## Computed band gap, formation energy and volume per atom for a set of crystals that contain strontium

What follows is a table of band gap, formation energy and volume per atom for 13 crystals that contain strontium, computed with SIESTA 5.4.2 at the WC level.

```
crystal     structure  band gap (eV)  formation energy (eV/atom)  volume per atom (Å³)
Sr6CaLa7           Pm           0.00                       0.080                40.286
SrCuSb       P6_3/mmc           0.00                      -0.719                25.363
SrO          P6_3/mmc           2.66                      -2.889                19.951
Sr3CaO4         Pm-3m           3.19                      -3.027                16.159
SrCaF4         P4/mmm           6.93                      -4.074                14.742
BaSrZr2O6       Fm-3m           3.13                      -3.493                14.432
Sr2ZrHfO6        Amm2           3.44                      -3.527                13.981
SrZnO2           Cmcm           2.16                      -2.292                13.665
SrSnO3           R-3c           1.59                      -2.310                13.544
Sr3Nb2SnO9      P-3m1           0.00                      -2.773                13.313
BaSrZrTiO6       Pmmm           2.24                      -3.441                13.311
Sr3HfNb2O9      P-3m1           0.00                      -3.224                13.292
SrCaNb2O6      P4/mmm           0.00                      -3.080                12.845
```

- Across the table, crystals with a larger band gap tend to have a lower formation energy, although the trend is not strict.
- An example that runs the other way is SrZnO2, whose band gap of 2.16 eV is larger than the 0.00 eV of Sr3HfNb2O9, while its formation energy, -2.292 eV/atom, is higher than the -3.224 eV/atom found for Sr3HfNb2O9.
- In addition, the data set shows Sr3CaO4 with a larger band gap than BaSrZrTiO6 (3.19 eV and 2.24 eV, respectively), and Sr3CaO4 still ends up with a higher formation energy, -3.027 eV/atom as opposed to -3.441 eV/atom.
- The formation energy is highest for Sr6CaLa7, with 0.080 eV/atom, and lowest for SrCaF4, with -4.074 eV/atom.
- The 10 crystals that contain oxygen have a mean formation energy of -3.006 eV/atom, compared with -1.571 eV/atom for the rest.